## Maximum shift of a host atom, density of states near the Fermi level and outward shift of the neighbours across point defects in crystals that contain indium

The maximum shift of a host atom, density of states near the Fermi level and outward shift of the neighbours in this table come from r2SCAN+D3(BJ) calculations in the unnamed code and cover 7 point defects in crystals that contain indium.

```
crystal	crystal structure	defect	max. shift of a host atom (Å)	DOS within 0.4 eV of the Fermi level (states/eV per atom)	mean outward shift of neighbours (Å)
GaInP2	R-3m	Ga-on-P antisite, cell of 28 atoms	0.41	0.27	0.22
InSb3Te6	R3m	Te vacancy (site 5 of 6), cell of 29 atoms	0.36	0.23	-0.06
ZrTiInN	P-6m2	In-on-Ti antisite, cell of 32 atoms	0.12	0.44	0.09
LiIn2Ru	Heusler	Li vacancy, cell of 31 atoms	0.11	0.44	-0.11
YIn3	Cu3Au type	Y vacancy, cell of 31 atoms	0.11	0.43	-0.11
In4CuAg	I422	Cu-on-In antisite, cell of 24 atoms	0.10	0.38	-0.04
La4InTe3	I4/mmm	Te vacancy (site 1 of 2), cell of 31 atoms	0.05	0.53	-0.03
```

Of all entries, the Te vacancy in La4InTe3 has the highest density of states near the Fermi level, at 0.53 states/eV per atom, and the Te vacancy in InSb3Te6 has the lowest, at 0.23 states/eV per atom. I see a general tendency for a larger maximum shift of a host atom to go with a lower density of states near the Fermi level. The In-on-Ti antisite in ZrTiInN does not fit the trend. Compared with the Cu-on-In antisite in In4CuAg, its maximum shift of a host atom is larger (0.12 Å against 0.10 Å), while its density of states near the Fermi level is higher (0.44 states/eV per atom against 0.38 states/eV per atom).